## Mean nearest-neighbour distance, linear thermal expansion coefficient at 300 K and bulk modulus for crystals that contain niobium

Using Quantum ESPRESSO with PBEsol, we calculated the mean nearest-neighbour distance, linear thermal expansion coefficient at 300 K and bulk modulus of 15 crystals that contain niobium, and the results are collected in the table.

```
crystal    structure  mean nearest-neighbour distance (Å)  linear thermal expansion at 300 K (×10⁻⁶/K)  bulk modulus (GPa)
NbSiC2         P-4m2                               1.9596                                         0.41                 199
TiNb3H8        Pm-3m                               1.9170                                         4.41                 181
NbW3           Fm-3m                               2.7507                                         4.47                 291
NbW2          I4/mmm                               2.7435                                         4.64                 276
HfNbC            R3m                               2.1954                                         4.72                 185
TaNbC2        P4/mmm                               2.2157                                         5.24                 334
NbB2          P6/mmm                               2.0002                                         5.60                 302
NbIr3     Cu3Au type                               2.7434                                         5.97                 347
Nb3Mo          Fm-3m                               2.7941                                         6.56                 207
NbAs2           C2/m                               2.6000                                         6.88                 139
TiNbMo2      Heusler                               2.7365                                         6.90                 207
TiNbRu2      Heusler                               2.6789                                         7.64                 245
Nb2MoB6         R-3m                               1.9675                                         8.29                 304
NaNbS2      P6_3/mmc                               2.5625                                        11.03                  83
NbCu3Te4       P-43m                               2.5915                                        11.29                  37
```

Values of linear thermal expansion coefficient at 300 K range from 0.41 ×10⁻⁶/K for NbSiC2 up to 11.29 ×10⁻⁶/K for NbCu3Te4. Sorted by linear thermal expansion coefficient at 300 K, the crystals fall in no recognizable order of bulk modulus. Of the entries, 3 contain carbon. Their mean linear thermal expansion coefficient at 300 K is 3.46 ×10⁻⁶/K, against 6.97 ×10⁻⁶/K for the remainder.